Calculated minimum optical phonon frequency, mean nearest-neighbour distance, Young's modulus and maximum zone-centre phonon frequency without LO shift of crystals of space group Pm

For 9 crystals of space group Pm, we calculated the minimum optical phonon frequency, mean nearest-neighbour distance, Young's modulus and maximum zone-centre phonon frequency without LO shift with PET-MAD-S 1.6, using UPET. The results are collected in the table below.

\begin{tabular}{lrrrr}
\hline
crystal & min. optical phonon at Γ (cm⁻¹) & mean nearest-neighbour distance (Å) & Young's modulus (GPa) & max. phonon at Γ, no LO shift (cm⁻¹) \\
\hline
ScAl4Ga3N8 & 118.55 & 1.911 & 257.86 & 789.27 \\
YAl4Ga3N8 & 94.52 & 1.920 & 221.83 & 816.21 \\
AlGa3In4SbN7 & 63.78 & 2.036 & 167.32 & 705.18 \\
Zr2SbAs3S12 & 44.50 & 2.240 & 17.05 & 460.61 \\
Zn3CdSeS3 & 49.57 & 2.372 & 69.83 & 327.79 \\
Al2Ga4SbP5 & 57.32 & 2.380 & 107.44 & 443.39 \\
Zr3TaSi2Ge2 & 98.09 & 2.605 & 200.08 & 350.84 \\
NaHfAl4 & 70.63 & 2.814 & 79.20 & 344.86 \\
CuAg5Sb2 & 39.59 & 2.894 & 38.85 & 146.74 \\
\hline
\end{tabular}

As a rule, though not a strict one, the minimum optical phonon frequency increases along with the Young's modulus. Compare YAl4Ga3N8 and Zr3TaSi2Ge2. YAl4Ga3N8 has the higher Young's modulus, 221.83 GPa against 200.08 GPa, yet the minimum optical phonon frequency of YAl4Ga3N8, at 94.52 cm⁻¹, is lower than the 98.09 cm⁻¹ of Zr3TaSi2Ge2.

Whether all of these crystals can actually be made is not something these calculations can answer, and some of them are purely hypothetical.